## Calculated Poisson's ratio and maximum zone-centre phonon frequency without LO shift for crystals that contain zinc

Recorded below are the Poisson's ratio and maximum zone-centre phonon frequency without LO shift of 11 crystals that contain zinc. Every value was calculated with r2SCAN using GPAW 26.7.0.

```
crystal     structure  Poisson's ratio  max. phonon at Γ, no LO shift (cm⁻¹)
YZn         CsCl type             0.25                                   149
ZnAg        CsCl type             0.38                                   157
HfZn        CsCl type             0.31                                   168
HgZnTe2          P3m1             0.32                                   170
ZrZn        CsCl type             0.30                                   177
Zn3HgTe4         P3m1             0.30                                   190
Zn4TeSe3        P-43m             0.29                                   201
Zn3Te2Se        I-4m2             0.29                                   206
ZnSnAs2         I-42d             0.26                                   237
HfZn2     cubic Laves             0.26                                   279
ZnHgS2         P6_3mc             0.35                                   337
```

The Poisson's ratio and the maximum zone-centre phonon frequency without LO shift show no evident connection here. Of the crystals in the table, ZnHgS2 has the highest maximum zone-centre phonon frequency without LO shift, at 337 cm⁻¹, and YZn the lowest, at 149 cm⁻¹.